# Crystals that contain germanium: band gap, elastic constant C11 and elastic constant C13

For 6 crystals that contain germanium we give the band gap, elastic constant C11 and elastic constant C13. All values were computed with r2SCAN+D3(BJ) using VASP 6.6.1.

```
crystal   structure  band gap (eV)  C11 (GPa)  C13 (GPa)
Rb2GeF6       P-3m1            7.1         65      19.96
K2GeF6        P-3m1            7.1         77      21.10
GeS2       P4_2/nmc            1.6        156      13.11
AlGePS         P3m1            1.1        143      12.09
La2GeCl2       R-3m            0.6         81      13.19
GeBiTe3       P-31m            0.5         60      11.43
```

Where the band gap is larger, the elastic constant C13 is mostly higher too. The tendency does not hold for GeS2 and La2GeCl2. Although GeS2 has the larger band gap of the two (1.6 eV, 0.6 eV), its elastic constant C13 of 13.11 GPa is lower than the 13.19 GPa of La2GeCl2.